We calculated the band gaps of 6 crystals of four elements. The method was vdW-DF-cx, and the program was Quantum ESPRESSO. The crystal structures were relaxed beforehand with r2SCAN+rVV10. The mean atomic mass is not a calculated result. It follows from the formula.

```
crystal,mean atomic mass (u),band gap (eV)
GeSnBi4Te8 (C2/m),146,0.52
Pb4Sb2Te2S5 (R-3m),114,0.24
Pb4As2Te2S5 (R-3m),107,0.28
GaIn7WSe7 (P3m1),101,0.00
AlB3Sb2N2 (P3m1),41,0.00
AlB3P2N2 (P3m1),19,0.00
```

- Group the crystals that contain tellurium. There are 3 of them, with a mean band gap of 0.35 eV. The others average 0.00 eV.
- As a rule, the band gap is larger where the mean atomic mass is higher. The rule does not always hold.
- Among the departures from this tendency is Pb4Sb2Te2S5. Its mean atomic mass of 114 u exceeds the 107 u of Pb4As2Te2S5, whereas its band gap (0.24 eV) is smaller than the 0.28 eV found for Pb4As2Te2S5.